### Change in volume per atom, gap between filled and empty levels and distance to the site's neighbours of point defects in crystals that contain tantalum

Calculations with PBEsol, run in the unnamed plane-wave code, provide the change in volume per atom, gap between filled and empty levels and distance to the site's neighbours of the 9 point defects in crystals that contain tantalum in the table below.

| crystal | crystal structure | defect | change in volume (%) | gap between filled and empty levels (eV) | mean distance to neighbours (Å) |
|---|---|---|---|---|---|
| TaAs | I4_1md | Bi-doped, cell of 36 atoms | 1.607 | 0.00 | 2.739 |
| LaTaO4 | Cmc2_1 | 6.25% Se | 4.807 | 2.31 | 2.537 |
| TaP | I4_1md | S-doped, cell of 36 atoms | -0.272 | 0.00 | 2.513 |
| ScTaO4 | P2/c | Ge-doped, cell of 24 atoms | 5.382 | 0.53 | 2.352 |
| TaInO4 | P2/c | 3.12% H | 0.470 | 0.09 | 2.106 |
| Ba2LaTaO6 | R-3 | Zr-doped, cell of 40 atoms | 0.774 | 0.00 | 2.085 |
| Ta2O5 | Pmmn | 25% V | -3.339 | 1.50 | 1.930 |
| Ba4Ta2O9 | P6_3/m | Mo-doped, cell of 30 atoms | -0.846 | 0.15 | 1.863 |
| TaNbO5 | P1 | V-doped, cell of 42 atoms | -2.371 | 2.46 | 1.818 |

The smallest change in volume per atom belongs to Ta2O5 with 25% V (-3.339 %), the largest change in volume per atom to Ge-doped ScTaO4 (5.382 %). Crystals with a larger change in volume per atom mostly have a larger distance to the site's neighbours as well. Ge-doped ScTaO4 runs against this tendency: its change in volume per atom is larger than that of Bi-doped TaAs (5.382 % against 1.607 %), yet its distance to the site's neighbours is smaller (2.352 Å against 2.739 Å).